## Calculated density, formation energy and mean nearest-neighbour distance for crystals of space group Pnma

For 11 crystals of space group Pnma, the table gives the density, formation energy and mean nearest-neighbour distance as calculated with PET-OMat-S in UPET. Mean atomic masses come straight from the formula, not from the calculations.

```
crystal  density (g/cm³)  mean atomic mass (u)  formation energy (eV/atom)  mean nearest-neighbour distance (Å)
SrH2                3.32                    30                      −0.563                                2.478
Mg3AsN              3.51                    32                      −0.750                                2.264
CrP                 5.65                    41                      −0.565                                2.305
Ca3AsN              3.20                    42                      −1.115                                2.540
Mn3C                7.99                    44                      −0.168                                1.968
Co3C                8.60                    47                       0.103                                1.945
MnNiP               7.06                    48                      −0.584                                2.244
FeMoP               8.33                    61                      −0.612                                2.287
CoAs                8.27                    67                      −0.289                                2.311
Sr3AsN              4.34                    70                      −0.921                                2.728
Mo3C                9.69                    75                       0.007                                2.209
```

On the whole, the density is higher where the formation energy is higher. SrH2 goes against this tendency. Its formation energy is higher than that of FeMoP (−0.563 eV/atom against −0.612 eV/atom), yet its density, 3.32 g/cm³, is lower than the 8.33 g/cm³ of FeMoP. The series Mg3AsN −0.750 eV/atom, Ca3AsN −1.115 eV/atom, Sr3AsN −0.921 eV/atom replaces one element by the next in its group, yet the formation energy rises at some steps and falls at others.